Crystals of three elements: minimum direct gaps

The table lists minimum direct gaps for 13 crystals of three elements, calculated with HSEsol in VASP. The crystal structures used here had been relaxed beforehand with r2SCAN. The mean atomic mass depends only on the formula of a crystal and is therefore not part of the calculated results.

```
crystal       structure  mean atomic mass (u)  minimum direct gap (eV)
TaVO5            P2_1/m                    45                     3.19
ZnWO4              P2/c                    52                     4.29
ZnSiN2             P3m1                    30                     2.06
MgHgO2             Pmmn                    64                     0.88
FeSb2S4            Pnma                    61                     1.93
Cd2Pb3Se5          C2/m                   124                     1.60
ZrTiO4             Pmmm                    34                     3.32
Zn4CdO5           I-4m2                    45                     1.76
ZnGeO3              R-3                    37                     4.51
TiGeO4           P6_3mc                    31                     6.08
InCuTe2           I-42d                   108                     0.81
YNiBi      half-Heusler                   119                     1.15
GaBP2               R3m                    36                     2.06
```

Of all the entries, TiGeO4 reaches the largest minimum direct gap and InCuTe2 the smallest, with 6.08 eV and 0.81 eV respectively. Crystals with a larger minimum direct gap tend to have a lower mean atomic mass, though not in every case. A departure from this pattern is seen for ZnGeO3 and ZnSiN2. Their minimum direct gaps are 4.51 eV and 2.06 eV, so ZnGeO3 has the larger minimum direct gap, but the mean atomic masses are 37 u and 30 u, so the mean atomic mass of ZnGeO3 is higher. The 7 crystals that contain oxygen have a mean minimum direct gap of 3.43 eV, compared with 1.60 eV for the others.